## Point defects in crystals that contain nitrogen: maximum atomic spin moment and maximum gap near the Fermi level

The table lists the maximum atomic spin moment and maximum gap near the Fermi level of 9 point defects in crystals that contain nitrogen. All values were calculated with r2SCAN+rVV10 in VASP.

| crystal | crystal structure | defect | max. spin moment of an atom (μB) | max. gap near the Fermi level (eV) |
|---|---|---|---|---|
| ReNCl4 | I4 | O-doped, cell of 24 atoms | 0.726 | 0.73 |
| PdN2O6 | P2_1/c | Si-doped, cell of 36 atoms | 0.498 | 0.75 |
| MnC2S2N2 | P-1 | N-on-C antisite, cell of 28 atoms | 4.410 | 1.08 |
| HgCN2 | P2_1/c | Au-doped, cell of 32 atoms | 0.180 | 2.01 |
| NaLiSi2Ge2N6 | Cm | 16.7% C | 0.394 | 2.38 |
| Al2GaBN4 | Pm | B vacancy, cell of 31 atoms | 0.276 | 2.84 |
| Ba2H3NO6 | P-62m | Y-doped, cell of 24 atoms | 0.319 | 3.08 |
| BN | P-6m2 | S-doped, cell of 36 atoms | 0.099 | 3.11 |
| ZnSiN2 | Pna2_1 | 25% Ga | 0.154 | 3.28 |

The maximum gap near the Fermi level generally decreases with increasing maximum atomic spin moment. This holds for most, though not necessarily all, of the crystals. Compare Y-doped Ba2H3NO6 with Au-doped HgCN2. The maximum atomic spin moment is 0.319 μB for Y-doped Ba2H3NO6 and 0.180 μB for Au-doped HgCN2. The maximum gap near the Fermi level, however, is 3.08 eV for Y-doped Ba2H3NO6 and 2.01 eV for Au-doped HgCN2, so that of Y-doped Ba2H3NO6 is larger. Of all crystals listed, ZnSiN2 with 25% Ga has the largest maximum gap near the Fermi level (3.28 eV). O-doped ReNCl4 has the smallest maximum gap near the Fermi level (0.73 eV).